This table gathers calculated values of mean nearest-neighbour distance and effective electron mass for 10 crystals of space group P4mm that contain oxygen. The calculations used rev-vdW-DF2 and were run in VASP 6.6.1.

```json
[
  {"crystal": "Bi2BrClO2", "mean nearest-neighbour distance (Å)": 2.600, "electron mass (mₑ)": 0.399},
  {"crystal": "SnPbO2", "mean nearest-neighbour distance (Å)": 2.259, "electron mass (mₑ)": 0.287},
  {"crystal": "CaSnO2", "mean nearest-neighbour distance (Å)": 2.216, "electron mass (mₑ)": 0.385},
  {"crystal": "MgCdSn2O4", "mean nearest-neighbour distance (Å)": 2.173, "electron mass (mₑ)": 0.510},
  {"crystal": "Ge3Sn5O8", "mean nearest-neighbour distance (Å)": 2.164, "electron mass (mₑ)": 0.282},
  {"crystal": "MgGeSn4O6", "mean nearest-neighbour distance (Å)": 2.149, "electron mass (mₑ)": 0.374},
  {"crystal": "MgCdGe2O4", "mean nearest-neighbour distance (Å)": 2.104, "electron mass (mₑ)": 0.721},
  {"crystal": "GaTlO2", "mean nearest-neighbour distance (Å)": 2.068, "electron mass (mₑ)": 0.250},
  {"crystal": "MgGeO3", "mean nearest-neighbour distance (Å)": 1.868, "electron mass (mₑ)": 0.238},
  {"crystal": "LiAlO2", "mean nearest-neighbour distance (Å)": 1.833, "electron mass (mₑ)": 0.407}
]
```

Among these crystals, Bi2BrClO2 has the largest mean nearest-neighbour distance (2.600 Å) and LiAlO2 the smallest (1.833 Å). We find no clear connection between the effective electron mass and the mean nearest-neighbour distance in this set.